All the values in the table below come from calculations, not measurements: PET-OMat-S in UPET was used to work out the Debye temperature, maximum zone-centre phonon frequency without LO shift and bulk modulus of 11 crystals that contain tellurium.

\begin{tabular}{lrrr}
\hline
crystal & elastic Debye temperature (K) & max. phonon at Γ, no LO shift (cm⁻¹) & bulk modulus (GPa) \\
\hline
B2TeS2 (I4\_1md) & 467 & 747 & 74 \\
Be3Cd2TeS4 (R3m) & 300 & 605 & 59 \\
Al3CuAs2Te2 (P-4m2) & 296 & 364 & 58 \\
Ta3Te5Se (Cm) & 237 & 226 & 49 \\
Zn3Cd3TeSe3S2 (P31m) & 222 & 279 & 50 \\
ZnCdTe2 (P3m1) & 181 & 164 & 37 \\
Cd5TeSe4 (I-4m2) & 179 & 181 & 42 \\
ZnGaInTe4 (I-4) & 177 & 198 & 27 \\
Mn3ZnTe4 (P-43m) & 177 & 186 & 41 \\
GaCuTeS (Pm) & 141 & 316 & 21 \\
CdPb2Te3 (P-3m1) & 132 & 111 & 39 \\
\hline
\end{tabular}

- The maximum zone-centre phonon frequency without LO shift ranges from 111 cm⁻¹ for CdPb2Te3 up to 747 cm⁻¹ for B2TeS2.
- As a rule, crystals with a higher Debye temperature also have a higher maximum zone-centre phonon frequency without LO shift, though there are exceptions.
- Compare ZnCdTe2 with GaCuTeS. Although ZnCdTe2 has the higher Debye temperature of the two (181 K and 141 K), its maximum zone-centre phonon frequency without LO shift of 164 cm⁻¹ is lower than the 316 cm⁻¹ of GaCuTeS.

Bear in mind that these calculations cannot show whether every one of these crystals can be made. Some of them exist only on paper.